The table lists linear thermal expansion coefficient at 300 K and bulk modulus for 12 crystals that contain tellurium, calculated with PET-OMAD-S in UPET. The calculations do not establish that these crystals can all be made. Some have never existed outside of paper.

| crystal | structure | linear thermal expansion at 300 K (×10⁻⁶/K) | bulk modulus (GPa) |
|---|---|---|---|
| GaCuTe2 | I-42d | 8.5 | 53 |
| Cd4TeSe3 | P-43m | 3.9 | 48 |
| ZnCdTe2 | P3m1 | 6.3 | 43 |
| Cd4Te3Se | P-43m | 3.5 | 43 |
| LiGa2CuTe4 | I-4 | 9.7 | 41 |
| SrCaTe2 | P4/mmm | 13.2 | 40 |
| Ba2TeS | P4/mmm | 22.2 | 37 |
| Tl2Bi2TeSe3 | Cm | 22.3 | 35 |
| Ba4Te3Se | Pm-3m | 18.3 | 32 |
| Li2GaInTe4 | I-4 | 12.4 | 27 |
| Na5Li3Te4 | P-43m | 28.2 | 21 |
| K4Li4Te3S | I4mm | 28.3 | 19 |

K4Li4Te3S has the largest linear thermal expansion coefficient at 300 K in the table, 28.3 ×10⁻⁶/K. The smallest linear thermal expansion coefficient at 300 K, 3.5 ×10⁻⁶/K, belongs to Cd4Te3Se. A larger linear thermal expansion coefficient at 300 K generally goes with a lower bulk modulus in this set. An exception: the linear thermal expansion coefficient at 300 K of Ba2TeS is larger than that of Li2GaInTe4 (22.2 ×10⁻⁶/K against 12.4 ×10⁻⁶/K), whereas its bulk modulus is higher (37 GPa against 27 GPa). GaCuTe2 is a further exception: its linear thermal expansion coefficient at 300 K is larger than that of Cd4Te3Se (8.5 ×10⁻⁶/K against 3.5 ×10⁻⁶/K), yet its bulk modulus is higher (53 GPa against 43 GPa). Averaged over the 3 crystals that contain cadmium, the linear thermal expansion coefficient at 300 K is 4.6 ×10⁻⁶/K. For the rest it is 18.1 ×10⁻⁶/K.